### Tabulated Debye temperature and effective hole mass for crystals of space group I-4m2

Here we turn to 12 crystals of space group I-4m2. Their Debye temperature and effective hole mass, as listed in the table, come from calculations with PBEsol performed in VASP 6.6.1.

```
crystal     elastic Debye temperature (K)  hole mass (mₑ)
KLiHgTe2                            130.6           0.148
AlGa2SbP2                           362.4           0.162
Al3Sb2As                            305.9           0.179
Ga2BP3                              532.4           0.234
AlB2AsP2                            677.0           0.281
MgZn2Se3                            258.2           0.301
Zn3SeS2                             321.5           0.320
GaB2PN2                             951.5           0.329
Zn2Cd3TeS4                          225.2           0.480
Mg2Cd3TeS4                          225.2           0.536
NbGaO4                              446.9           1.226
KMnAgS2                             217.2           1.639
```

Across these crystals, effective hole mass and Debye temperature appear to vary independently of one another. At the upper end of the effective hole mass values stands KMnAgS2 with 1.639 mₑ. The lower end is held by KLiHgTe2, with 0.148 mₑ.